**Mean nearest-neighbour distance and surface energy of films that contain titanium**

We begin with a table of 6 films that contain titanium and their mean nearest-neighbour distance and surface energy. The values come from calculations with optB88-vdW, carried out in CP2K.

<table>
<tr><th>crystal</th><th>crystal structure</th><th>film</th><th>mean nearest-neighbour distance (Å)</th><th>surface energy (J/m²)</th></tr>
<tr><td>TiO2(100)</td><td>I4_1/amd</td><td>7.6 Å</td><td>1.8657</td><td>0.814</td></tr>
<tr><td>TiWO4(010)</td><td>Cmmm</td><td>10.3 Å</td><td>1.9430</td><td>1.143</td></tr>
<tr><td>ZrTiO4(010)</td><td>P2_12_12</td><td>12.8 Å</td><td>1.9240</td><td>1.417</td></tr>
<tr><td>TiGe2(001)</td><td>Fddd</td><td>10.9 Å</td><td>2.6224</td><td>1.584</td></tr>
<tr><td>TiZn(110)</td><td>CsCl type</td><td>4.4 Å</td><td>2.6251</td><td>1.760</td></tr>
<tr><td>TiMoN(110)</td><td>I4_1md</td><td>5.9 Å</td><td>1.9859</td><td>2.863</td></tr>
</table>

Among the crystals in the table, TiMoN(110) has the highest surface energy (2.863 J/m²), and TiO2(100) has the lowest surface energy (0.814 J/m²). Crystals with a higher surface energy tend to have a larger mean nearest-neighbour distance as well.

ZrTiO4(010) and TiWO4(010) are one example that goes against this tendency. ZrTiO4(010) has the higher surface energy (1.417 J/m² against 1.143 J/m²), but its mean nearest-neighbour distance is smaller: 1.9240 Å against 1.9430 Å. The mean surface energy is 1.125 J/m² for the 3 crystals that contain oxygen, and 2.069 J/m² for those that do not.